We calculate the outward shift of the neighbours and maximum shift of a host atom of 9 point defects in crystals that contain indium with SevenNet-l3i5, using SevenNet 0.13.0, and collect the results in the table below.

| crystal | crystal structure | defect | mean outward shift of neighbours (Å) | max. shift of a host atom (Å) |
|---|---|---|---|---|
| ScInCdO4 | R3m | Cd vacancy, cell of 27 atoms | 0.143 | 0.144 |
| GaIn3P4 | P-43m | In-on-Ga antisite, cell of 32 atoms | 0.136 | 0.136 |
| Ga2InSb2As | P3m1 | As-on-Ga antisite (next to 4 Sb), cell of 24 atoms | 0.063 | 0.171 |
| InPt5As | P4/mmm | In-on-As antisite, cell of 28 atoms | 0.061 | 0.062 |
| AlIn2P3 | P3m1 | P-on-Al antisite, cell of 24 atoms | 0.022 | 0.106 |
| In6SbAs4P | Cm | Sb-on-In antisite (site 4 of 4), cell of 36 atoms | 0.011 | 0.139 |
| In8As7P | R3 | P-on-As antisite (site 2 of 3), cell of 32 atoms | −0.075 | 0.096 |
| GaIn5P6 | P3m1 | Ga-on-In antisite (site 3 of 5), cell of 36 atoms | −0.130 | 0.136 |
| Al2Ga3InAs6 | P3m1 | As vacancy (site 4 of 6), cell of 35 atoms | −0.155 | 0.742 |

For outward shift of the neighbours, the values run between −0.155 Å for the As vacancy in Al2Ga3InAs6 and 0.143 Å for the Cd vacancy in ScInCdO4. We find no clear link between outward shift of the neighbours and maximum shift of a host atom in these data.